Point defects in crystals that contain silicon: distance to the site's neighbours and change in volume per atom

Using UPET 0.3.1 and PET-OMat-S, we calculated the distance to the site's neighbours and change in volume per atom of 16 point defects in crystals that contain silicon, and the table that follows lists them for each crystal.

```
crystal   crystal structure                      defect  mean distance to neighbours (Å)  change in volume (%)
SiS2                  I-42d  Sb-doped, cell of 24 atoms                            2.505                 4.304
CoNi3Si8               Pmmm  Zn-doped, cell of 24 atoms                            2.472                 3.442
SiO2                 rutile                       25% N                            1.832                 2.908
ZrSiC2                 P3m1  As-doped, cell of 36 atoms                            2.457                 2.713
SiGe3                  P3m1  Sb-doped, cell of 36 atoms                            2.674                 2.130
Si5C3                 P-43m  In-doped, cell of 32 atoms                            2.362                 1.826
Si3GeO8                C2/m                     6.25% F                            1.940                 1.607
Si11Ge                P-4m2                    4.55% Al                            2.445                 1.363
YSi2                 P6/mmm                    6.25% Ge                            2.455                 0.921
PdPtSi2                  Cc                    12.5% Ga                            2.659                 0.838
Ta2Si                I4/mcm                    6.25% Hf                            3.049                 0.794
Si7Ge                    Cm                    1.59% Al                            2.435                 0.474
Zr2Si                I4/mcm  Ge-doped, cell of 24 atoms                            2.821                 0.450
TiWSi2                P-6m2  Mo-doped, cell of 36 atoms                            2.555                 0.043
ZrTiSi4                F222  Ta-doped, cell of 36 atoms                            2.721                -1.283
SiGe2Sn                 R3m                     6.25% C                            2.208                -3.779
```

Knowing the change in volume per atom of a crystal here tells you little about its distance to the site's neighbours, since the two show no clear connection. Of all the crystals here, Sb-doped SiS2 has the largest change in volume per atom (4.304 %), while SiGe2Sn with 6.25% C has the smallest (-3.779 %).